**Crystals of space group Imm2 that contain phosphorus: estimated Vickers hardness, transverse speed of sound and longitudinal speed of sound**

Here are 8 crystals of space group Imm2 that contain phosphorus. The estimated Vickers hardness, transverse speed of sound and longitudinal speed of sound in each row come from MACE-MPA-0 calculations run in MACE 0.3.16.

```
crystal	estimated Vickers hardness (GPa)	transverse speed of sound (km/s)	longitudinal speed of sound (km/s)
Al3In2As4P	5	2.64	5.0
Al3In2As3P2	5	2.83	5.4
Ga2In3P5	5	2.79	5.2
Al3As2P	6	3.47	6.6
Ga3As2P	6	2.89	5.1
Ga5AsP4	6	3.15	5.6
Al3P2N	8	4.58	8.5
B3SbP2	9	3.80	7.2
```

The transverse speed of sound ranges from 2.64 km/s for Al3In2As4P up to 4.58 km/s for Al3P2N. Crystals with a higher longitudinal speed of sound mostly have a higher transverse speed of sound too. Ga3As2P and Al3In2As3P2 are one counterexample. The longitudinal speed of sound of Al3In2As3P2 (5.4 km/s) is higher than that of Ga3As2P (5.1 km/s), but the transverse speed of sound of Al3In2As3P2 (2.83 km/s) is lower than that of Ga3As2P (2.89 km/s).